Below are elastic constant C33, volume per atom, transverse speed of sound and Poisson's ratio for 10 crystals of space group I4/mmm. The values come from PET-OMAD-S calculations run in UPET 0.3.1.

```
crystal	C33 (GPa)	volume per atom (Å³)	transverse speed of sound (km/s)	Poisson's ratio
Sc4AlN5	402.9	10.66	6.2	0.1741
Sc3AlN4	431.9	10.52	6.2	0.1967
MoGe2	364.9	14.80	3.7	0.2013
Sc3GaN4	377.4	10.77	5.4	0.2056
Sc3InN4	351.8	11.51	4.9	0.2224
Sr2HgH6	59.8	12.36	1.9	0.2816
Rb2HgO2	75.3	23.94	1.5	0.3042
YAu2	213.8	20.14	1.8	0.3200
ZrPd2Si2	278.0	15.47	2.8	0.3409
SrAl4	106.0	21.75	2.1	0.3811
```

431.9 GPa for Sc3AlN4 is the highest elastic constant C33 listed. The lowest is 59.8 GPa, for Sr2HgH6. Sorting by elastic constant C33 brings out a trend. A higher elastic constant C33 generally means a higher transverse speed of sound. Against the trend, MoGe2 has a higher elastic constant C33 than Sc3InN4, 364.9 GPa against 351.8 GPa, and a transverse speed of sound that is lower, 3.7 km/s against 4.9 km/s. Split the table into the 4 crystals that contain scandium and the rest. The mean elastic constant C33 is 391.0 GPa in the first group and 183.0 GPa in the second. Only one element changes in the series Sc3AlN4 431.9 GPa, Sc3GaN4 377.4 GPa, Sc3InN4 351.8 GPa. The elastic constant C33 falls at every step down the group.